Crystals that contain oxygen and their density and volume per atom

Below you'll find 13 crystals that contain oxygen with their density and volume per atom. These are calculated values. The method was revPBE, run in SIESTA. Volumes from revPBE tend to be a little larger than measured ones. The densities are therefore a little too low.

```
crystal           structure  density (g/cm³)  volume per atom (Å³)
KCO2                   Pbam              2.2                  15.9
CO2                P4_12_12              3.1                   7.9
TiCdSi2O7                C2              4.2                  11.9
Mg2ZnO3                Immm              4.4                  10.1
Si3GeO8                P2/m              4.6                   8.7
MoSeO2               P4/mmm              4.6                  18.6
HfWO5                  I4mm              5.3                  19.9
TaInO4                 Cmcm              6.3                  15.7
BaTi2PbO6              Imm2              6.5                  13.7
Li2HfWO6               P4/m              6.6                  12.0
SrTaO3     cubic perovskite              7.7                  13.6
ZrHfO4                P-4m2              7.9                  11.7
LuYTa2O8                 P2              8.2                  12.7
```

The density ranges from 2.2 g/cm³ for KCO2 to 8.2 g/cm³ for LuYTa2O8. Knowing the volume per atom of a crystal here tells you little about its density. The density of a crystal is its mean atomic mass divided by its volume per atom. With u and Å³ as units, the ratio times 1.6605 is in g/cm³. KCO2 has a volume per atom of 15.9 Å³ and TaInO4 one of 15.7 Å³, nearly the same. The density is 2.2 g/cm³ for KCO2 but 6.3 g/cm³ for TaInO4. 3 crystals in the table contain tantalum. Their mean density is 7.4 g/cm³, against 4.9 g/cm³ for the others.